## Calculated electron affinity, minimum direct gap and ionisation energy of films that contain gallium

Below are the electron affinity, minimum direct gap and ionisation energy of 10 films that contain gallium. All values come from calculations with revTPSS in VASP. Before these calculations, all structures were relaxed with PBEsol.

| crystal | crystal structure | film | electron affinity (eV) | minimum direct gap (eV) | ionisation energy (eV) |
|---|---|---|---|---|---|
| Ga5As2P3(11-20) | R3m | 5.9 Å | 5.0 | 0.52 | 5.2 |
| AlGaInAs3(11-20) | P3m1 | 6.2 Å | 4.8 | 0.61 | 5.1 |
| GaAs(110) | zinc blende | 6.0 Å | 4.8 | 0.91 | 5.0 |
| GaIn2As3(100) | I-4m2 | 8.4 Å | 3.9 | 0.99 | 4.9 |
| Ga3In2SbAs4(010) | Cm | 8.4 Å | 3.9 | 1.17 | 4.9 |
| Ga2InAsP2(010) | Imm2 | 8.0 Å | 4.1 | 1.23 | 4.9 |
| GaInSb2(11-20) | – | 9 Å, Sb at the surface | 3.8 | 1.24 | 4.8 |
| Ga5As4P(11-20) | R3m | 7.9 Å | 4.0 | 1.57 | 5.0 |
| GaIn2As2P(010) | Cm | 4.2 Å | 3.5 | 1.76 | 5.2 |
| GaHO2(010) | Pnma | 7.4 Å | 3.9 | 2.77 | 6.6 |

Among these crystals, GaHO2(010) has the largest minimum direct gap, at 2.77 eV, while Ga5As2P3(11-20) has the smallest, at 0.52 eV. Crystals with a larger minimum direct gap mostly have a smaller electron affinity.

Compare Ga2InAsP2(010) and GaIn2As3(100). Although the minimum direct gap of Ga2InAsP2(010) is larger (1.23 eV against 0.99 eV), its electron affinity (4.1 eV) is larger than the 3.9 eV of GaIn2As3(100). Likewise, Ga5As4P(11-20) has a larger minimum direct gap than Ga3In2SbAs4(010) (1.57 eV and 1.17 eV, respectively), but the electron affinity of Ga5As4P(11-20) is larger, at 4.0 eV against 3.9 eV.